Table of elastic constant C11, maximum zone-centre phonon frequency without LO shift, Poisson's ratio and formation energy for crystals that contain gallium

This table covers 12 crystals that contain gallium. Its columns hold the elastic constant C11, maximum zone-centre phonon frequency without LO shift, Poisson's ratio and formation energy, which we obtain from PET-OMat-S+D3(BJ) calculations in UPET.

\begin{tabular}{lrrrrr}
\hline
crystal & structure & C11 (GPa) & max. phonon at Γ, no LO shift (cm⁻¹) & Poisson's ratio & formation energy (eV/atom) \\
\hline
Ga4Se3S & R3m & 98 & 319.91 & 0.2518 & -0.591 \\
Ga4Te2SeS & P3m1 & 80 & 296.63 & 0.2597 & -0.424 \\
NbGaC2 & P6\_3mc & 247 & 786.91 & 0.3555 & 0.420 \\
Al2GaSbP2 & P3m1 & 112 & 431.97 & 0.2940 & -0.288 \\
Ga3InTeSe3 & P3m1 & 69 & 286.75 & 0.2734 & -0.430 \\
GaInS2 & P6\_3mc & 81 & 318.14 & 0.2816 & -0.630 \\
AlGaIn2As4 & P-4m2 & 109 & 353.45 & 0.2915 & -0.242 \\
GaN & wurtzite & 340 & 684.01 & 0.2284 & -0.619 \\
GaInSe2 & R3m & 74 & 260.25 & 0.2588 & -0.498 \\
AlGaIn2Sb4 & P-4m2 & 78 & 311.90 & 0.2960 & -0.039 \\
Ga3InSe4 & P3m1 & 83 & 292.43 & 0.2507 & -0.523 \\
Sc2AlGaN4 & P4/mmm & 454 & 735.89 & 0.2029 & -1.338 \\
\hline
\end{tabular}

The formation energy is highest for NbGaC2 and lowest for Sc2AlGaN4: 0.420 eV/atom against −1.338 eV/atom. The Poisson's ratio and the formation energy mostly go up together in this table. The tendency fails for GaInS2 against GaInSe2: the Poisson's ratio of GaInS2 is higher (0.2816 versus 0.2588), and still its formation energy is lower (−0.630 eV/atom versus −0.498 eV/atom).

Calculations of this kind do not tell us whether all of these crystals can be made. Some of them exist only on paper.